None of the values in this table are measured. The density and formation energy of these 15 crystals that contain sulfur come from MACE-MPA-0 calculations carried out in MACE. Do not confuse the mean atomic mass with the calculated values. It is taken from the formula.

```
crystal      structure  density (g/cm³)  mean atomic mass (u)  formation energy (eV/atom)
CdTe4S          Pmn2_1              5.5                109.14                     -0.0210
ReMoTe2S2         Imm2              7.5                100.25                     -0.5189
Sn4TeSe2S         Pmmm              5.8                 99.06                     -0.3839
Ag2As2Te3S3         Cm              4.7                 84.46                      0.0034
Ba4Se3S5            P1              4.1                 78.88                     -1.3894
Pd2TeS3           P2_1              6.4                 72.77                     -0.1631
KYHf2S6           Amm2              4.5                 67.73                     -1.4965
TaNbS5            P2/m              3.9                 62.02                     -0.6071
CuInS2              P1              4.6                 60.62                     -0.4639
Ge3SnS4           Pmmm              4.5                 58.10                     -0.2378
Zn5Cd3S8            Cm              4.3                 57.54                     -0.7360
MgZnCd2S4       P222_1              3.9                 55.34                     -0.8775
Ba2VSiS6         P-3m1              4.0                 54.60                     -1.2288
Y2NiSiS6        P4/mmm              4.0                 45.70                     -0.8577
MgSO4             Pnma              2.8                 20.06                     -2.1256
```

- Of all the crystals listed, ReMoTe2S2 has the highest density (7.5 g/cm³) and MgSO4 the lowest (2.8 g/cm³).
- A higher density usually goes with a higher mean atomic mass in this table. This is a tendency, and it has exceptions.
- The tendency does not hold everywhere. Take CuInS2 and Ba4Se3S5: CuInS2 has the higher density, 4.6 g/cm³ against 4.1 g/cm³, but its mean atomic mass of 60.62 u is lower than the 78.88 u of Ba4Se3S5.
- Ba4Se3S5 is less dense than CuInS2 even though its atoms are heavier. The reason is that they take up more room, with a volume per atom of 32.14 Å³ against 21.93 Å³. Density is mean atomic mass over volume per atom, so the extra volume more than offsets the extra mass.
- If we split the table, the 5 crystals that contain tellurium average 6.0 g/cm³ in density, and the rest average 4.1 g/cm³.